### Results for crystals that contain oxygen: band gap and effective electron mass

This table gives the band gap and effective electron mass for 16 crystals that contain oxygen. The values come from calculations with PBE+D3, done in CP2K. All structures had first been relaxed with PBE. The mean atomic mass follows directly from the formula. No calculation is needed for it.

| crystal | band gap (eV) | electron mass (mₑ) | mean atomic mass (u) |
|---|---|---|---|
| SrSn2PbO6 (I-42m) | 1.2 | 0.43 | 62.82 |
| SnO2 (P6_222) | 1.8 | 0.35 | 50.24 |
| ZnSnO3 (R32) | 1.0 | 0.17 | 46.42 |
| SrCaSn2O6 (I-42m) | 1.7 | 0.28 | 46.11 |
| LiInO2 (R-3m) | 2.2 | 0.32 | 38.44 |
| MgSnO3 (R32) | 2.1 | 0.25 | 38.20 |
| AlInO3 (R3c) | 2.3 | 0.27 | 37.96 |
| Mg2ZnCdO4 (Imm2) | 0.6 | 0.21 | 36.30 |
| LuAl3O6 (R3) | 4.8 | 0.37 | 35.19 |
| GeO2 (P6_222) | 3.0 | 0.38 | 34.88 |
| Al2GaInO6 (Cm) | 2.2 | 0.28 | 33.45 |
| Mg10ZnCdO12 (P-1) | 2.9 | 0.31 | 25.53 |
| Al3GaO6 (R3) | 4.5 | 0.37 | 24.67 |
| LiZnP2HO7 (P-1) | 4.5 | 0.52 | 20.61 |
| Li16Sb2N8O (R-3) | 2.6 | 0.44 | 17.87 |
| Mg3N2O8 (P2_1/c) | 5.0 | 0.50 | 17.61 |

The effective electron mass of LiZnP2HO7 is 0.52 mₑ, the largest in the table. The effective electron mass of ZnSnO3 is 0.17 mₑ, the smallest. The band gap and the effective electron mass tend to rise together. Where the band gap is larger, the effective electron mass is mostly larger too. Compare AlInO3 with SrSn2PbO6. The band gap is larger for AlInO3 (2.3 eV) than for SrSn2PbO6 (1.2 eV). Still, the effective electron mass of AlInO3 is smaller, at 0.27 mₑ against 0.43 mₑ.

Some of these crystals exist only on paper. Calculations like these do not show whether they can be made.